**Computed values: minimum direct gap, electron affinity and surface energy of films with (100) faces**

In this example, the unnamed code and r2SCAN were used to calculate the minimum direct gap, electron affinity and surface energy for 16 films with (100) faces, and the results are collected in the table below.

\begin{tabular}{lrrrrr}
\hline
crystal & crystal structure & film & minimum direct gap (eV) & electron affinity (eV) & surface energy (J/m²) \\
\hline
NbAlO4(100) & P2\_1 & 14.6 Å & 3.0 & 4.764 & 1.300 \\
LaTaSi2O8(100) & I-4m2 & 3.4 Å & 2.2 & 4.721 & 0.947 \\
Cd3Hg2SeS4(100) & I-4m2 & 8.3 Å & 1.3 & 4.548 & 0.338 \\
Mg2SnO4(100) & Pbam & 13.0 Å & 2.4 & 4.447 & 1.807 \\
AgSbS(100) & Pnma & 18.5 Å & 0.7 & 4.377 & 0.270 \\
CdHg2Se2S(100) & Cmc2\_1 & 6.4 Å & 1.8 & 4.258 & 0.191 \\
Al2CuAgTe4(100) & I-42m & 9.1 Å & 1.1 & 4.223 & 0.794 \\
LaBiTeO2(100) & I4mm & 6.1 Å & 0.4 & 4.199 & 0.945 \\
AlGa2In3P6(100) & C2 & 12.0 Å & 1.6 & 4.022 & 0.766 \\
GeSn2C(100) & Pmn2\_1 & 3.9 Å & 1.1 & 3.807 & 0.747 \\
Ga2InAs3(100) & I-4m2 & 4.2 Å & 1.5 & 3.802 & 0.522 \\
Mg2InCuS4(100) & I-42m & 5.6 Å & 1.5 & 3.731 & 1.130 \\
Ca2PtO4(100) & Pbam & 11.4 Å & 0.9 & 3.577 & 2.018 \\
ZnCd2Se2S(100) & I-4m2 & 4.2 Å & 2.4 & 3.569 & 0.341 \\
YSc4N5(100) & C2/m & 18.8 Å & 0.6 & 3.334 & 3.123 \\
SiO2(100) & P4\_32\_12 & 5.0 Å & 6.7 & 2.272 & 0.790 \\
\hline
\end{tabular}

Looking down the column, YSc4N5(100) has the highest surface energy in the table (3.123 J/m²), while CdHg2Se2S(100) has the lowest (0.191 J/m²). It is worth checking whether surface energy and electron affinity are related. For these crystals, no clear link can be seen.